**Screening of crystals that contain silicon: density, mean nearest-neighbour distance and band gap**

The table below lists the density, mean nearest-neighbour distance and band gap of 13 crystals that contain silicon, calculated with revTPSS in VASP 6.6.1.

| crystal | structure | density (g/cm³) | mean nearest-neighbour distance (Å) | band gap (eV) |
|---|---|---|---|---|
| PtRhSi | half-Heusler | 12.295 | 2.43 | 0.00 |
| VW3Si4Ge4 | Imm2 | 10.018 | 2.60 | 0.00 |
| Ti2TaSi2 | P4/mbm | 7.395 | 2.49 | 0.00 |
| Ni4Si3Ge | R3 | 7.098 | 2.36 | 0.00 |
| ZrHfSi2O8 | I-4 | 6.393 | 1.74 | 4.40 |
| HfSi2GeO8 | Pmmm | 6.290 | 1.85 | 1.80 |
| Ti2MoSi4Ge2 | C222 | 5.942 | 2.53 | 0.00 |
| SiGe3 | P6_3mc | 4.581 | 2.42 | 0.22 |
| Si3N4 | Fd-3m | 3.998 | 1.81 | 3.39 |
| SiGe | R-3m | 3.883 | 2.40 | 0.35 |
| SiO2 | Pnma | 2.759 | 1.66 | 5.67 |
| Mg4SiGe | P4/mmm | 2.555 | 2.75 | 0.00 |
| SiO2 | P3_221 | 2.518 | 1.62 | 5.97 |

Crystals with a larger mean nearest-neighbour distance tend to have a smaller band gap, although the trend is not without exceptions. SiGe3 and Ni4Si3Ge go against this tendency. SiGe3 has the larger mean nearest-neighbour distance of the two (2.42 Å against 2.36 Å). Yet its band gap is larger: 0.22 eV against 0.00 eV. Crystals that contain oxygen, 4 in number, show a mean band gap of 4.46 eV, while the others show 0.44 eV.